All values below come from PBE+U calculations in VASP 6.6.1 and give the net spin moment per atom and formation energy of 8 crystals that contain chromium.

```
crystal            net moment per atom (μB)  formation energy (eV/atom)
SrCr4CdO8 (Immm)                      0.857                      −2.156
KNaCrF5 (Cmcm)                        0.375                      −3.001
CaLiCrF6 (P-31c)                      0.333                      −3.524
CrPb4Bi3O13 (R3m)                     0.143                      −1.538
Ba4Cr2O7 (Cmce)                       0.000                      −2.717
CrSO4F (C2/c)                         0.000                      −2.209
KCr4F13 (I-4)                         0.000                      −2.842
La4TiCr2O12 (R-3)                     0.000                      −3.278
```

Sorted by net spin moment per atom, the crystals show no clear pattern in formation energy.